**Computed volume per atom, density and formation energy for crystals of four elements**

We calculated the volume per atom, density and formation energy of 11 crystals of four elements. The calculations used PBEsol and were run in VASP. The mean atomic mass comes from the formula, not from the calculations.

| crystal | volume per atom (Å³) | mean atomic mass (u) | density (g/cm³) | formation energy (eV/atom) |
|---|---|---|---|---|
| TiNb2MoO8 (Pmmm) | 11.186 | 38.14 | 5.66 | −2.580 |
| InGaZnO4 (Imma) | 11.568 | 44.85 | 6.44 | −1.712 |
| YAl3Ga2N6 (Cm) | 11.865 | 32.78 | 4.59 | −1.124 |
| Ca2CdC3N6 (C2/m) | 13.857 | 26.05 | 3.12 | −0.622 |
| Al6Cu4IrRu (P2/m) | 13.999 | 59.11 | 7.01 | −0.273 |
| TiIr4RuW2 (Pmm2) | 14.436 | 160.69 | 18.48 | −0.406 |
| Zr2TiMoSi8 (P2) | 14.842 | 45.91 | 5.14 | −0.613 |
| TaNbAl12Mo2 (Pmmm) | 15.238 | 49.35 | 5.38 | −0.321 |
| CuGeAsSe (R3m) | 21.507 | 72.52 | 5.60 | −0.135 |
| Mg3CdTe2Se2 (Pmmm) | 23.605 | 74.81 | 5.26 | −0.814 |
| Bi3SbTe3Se3 (Cm) | 30.343 | 136.84 | 7.49 | −0.260 |

As a tendency, the mean atomic mass is higher in crystals whose volume per atom is larger. Compare CuGeAsSe with TiIr4RuW2. The volume per atom is 21.507 Å³ for CuGeAsSe and 14.436 Å³ for TiIr4RuW2. The mean atomic mass is 72.52 u for CuGeAsSe and 160.69 u for TiIr4RuW2, so it is lower for the crystal with the larger volume per atom. Of the crystals in the table, 3 contain selenium. They average 25.152 Å³ in volume per atom. The remaining crystals average 13.374 Å³.